### The density of states near the Fermi level and work function of films with (100) faces

In the table, 12 films with (100) faces appear with their density of states near the Fermi level and work function. Each value was calculated with LDA in VASP. All crystal structures had been relaxed beforehand with r2SCAN.

| crystal | crystal structure | film | DOS within 0.2 eV of the Fermi level (states/eV per atom) | work function (eV) |
|---|---|---|---|---|
| CaN2(100) | I4/mmm | 3.5 Å | 0.5 | 3.2 |
| LaMg2Zn2(100) | I4/mmm | 6.5 Å | 0.9 | 3.5 |
| Hf3Si2(100) | P4/mbm | 3.5 Å | 1.3 | 4.1 |
| SrAl4(100) | I4/mmm | 6.6 Å | 0.6 | 4.1 |
| In(100) | I4/mmm | 16.8 Å | 0.4 | 4.1 |
| SrPd2As2(100) | I4/mmm | 6.5 Å | 0.5 | 4.1 |
| CeCu2Si2(100) | I4/mmm | 8.1 Å | 2.7 | 4.1 |
| Ti2SiGe(100) | Pmn2_1 | 7.3 Å | 0.7 | 4.2 |
| LaPd2Sb2(100) | P4/nmm | 4.6 Å | 0.6 | 4.5 |
| Cu3Sn(100) | Pmmn | 4.3 Å | 0.5 | 4.8 |
| Ni2Cu5(100) | C2/m | 8.2 Å | 0.7 | 4.9 |
| NiPdGe2(100) | Pmn2_1 | 3.5 Å | 0.6 | 5.0 |

Reading down the column, we found the largest work function for NiPdGe2(100) (5.0 eV) and the smallest work function for CaN2(100) (3.2 eV). Comparing the columns for work function and density of states near the Fermi level revealed no clear tendency in either direction. We split the table into the 3 crystals that contain copper and the others. The mean work function was 4.6 eV for the first group and 4.1 eV for the second.